### Formation energy and Debye temperature in a set of crystals that contain oxygen

The table below lists the formation energy and Debye temperature of 18 crystals that contain oxygen, calculated with SevenNet-0 in SevenNet.

```
crystal     structure  formation energy (eV/atom)  elastic Debye temperature (K)
SiGeO4           Cmmm                     −2.1289                         872.62
SiO2           P3_121                     −2.8378                         570.34
BaNaHfNbO6      F-43m                     −2.9246                         494.55
YNbO4            P2_1                     −3.0194                         485.31
Hf3NbO8          Cmmm                     −3.1860                         478.55
HfTiCO         P4/mmm                     −1.6515                         473.39
YNbO4            Cmmm                     −2.9892                         470.35
BaCaSn2O6        Amm2                     −2.1910                         470.27
NaHO             Pbcm                     −1.3501                         467.12
TiNbO4           P2_1                     −2.6376                         456.75
HfO2           rutile                     −3.5682                         455.09
HfNbO4             Pc                     −2.9422                         443.12
TaInO4           P2/c                     −2.3946                         396.08
MgZnCdO3           Cm                     −1.7108                         358.16
ScTa2GaO8          Cm                     −2.7196                         350.62
BaSO4            Cmcm                     −2.2735                         262.32
La2YScO6        P-3m1                     −3.1915                         254.72
CsRbCu2O4        Amm2                     −1.0321                         187.63
```

Of all crystals listed, SiGeO4 shows the highest Debye temperature (872.62 K). At the other end of the range stands CsRbCu2O4, with 187.63 K. No clear relation between formation energy and Debye temperature can be seen in this table.

Calculations of this kind do not show whether all of these crystals can be made. Some of them exist only on paper.